### On the band gap, electron affinity and ionisation energy of sheets that contain silicon

Calculations with PBE in VASP provide the band gap, electron affinity and ionisation energy of 8 sheets that contain silicon, which are set out in the table below.

```
crystal,band gap (eV),electron affinity (eV),ionisation energy (eV)
Si5C3,1.3,3.57,4.8
Si3AsP2,1.7,3.93,5.7
SiGeAsP,1.6,3.93,5.6
SiPS3,1.5,3.95,5.5
Si5GeP6,1.8,3.98,5.8
Si2GeP3,1.8,4.00,5.8
SiSe2,0.5,5.18,5.7
Zn3SiGe2Cl18,2.5,5.19,7.6
```

Within this set, Zn3SiGe2Cl18 has the largest electron affinity, at 5.19 eV, whereas Si5C3 has the smallest electron affinity, at 3.57 eV. Looking across the table, the electron affinity is mostly larger where the ionisation energy is higher, even if this does not hold for every pair of crystals. The comparison between Si5GeP6 and SiSe2 does not fit this picture. The ionisation energy of Si5GeP6 is 5.8 eV, higher than the 5.7 eV of SiSe2, but the electron affinity of Si5GeP6 is smaller, at 3.98 eV compared with 5.18 eV.